# Calculated band gap and electron affinity of films with (010) faces

The table below lists the band gap and electron affinity of 7 films with (010) faces. All values were calculated with optB88-vdW in SIESTA. The crystal structures themselves come from an earlier relaxation with r2SCAN, a separate method.

```
crystal           crystal structure    film  band gap (eV)  electron affinity (eV)
Ge2Sb2Te5(010)                   Cm  12.0 Å           0.51                   4.094
Cd5Se2S3(010)                    Cm   4.2 Å           2.21                   3.735
Sc3AlN4(010)                   C2/m   7.7 Å           0.62                   2.772
MgZnO2(010)                  Pmc2_1   5.6 Å           2.24                   3.076
GaIn3Sb2As2(010)                 Cm   6.6 Å           0.39                   4.423
Al4CO4(010)                  Cmc2_1   8.6 Å           0.48                   5.209
SnPb4Te2S3(010)                I4mm  12.5 Å           0.55                   3.476
```

The band gap runs from 0.39 eV for GaIn3Sb2As2(010) up to 2.24 eV for MgZnO2(010). Crystals with a larger electron affinity mostly have a smaller band gap. Cd5Se2S3(010) and Sc3AlN4(010) go against this. With 3.735 eV, Cd5Se2S3(010) has the larger electron affinity (for Sc3AlN4(010) it is 2.772 eV), but the band gap of Cd5Se2S3(010), 2.21 eV, is larger than that of Sc3AlN4(010), 0.62 eV.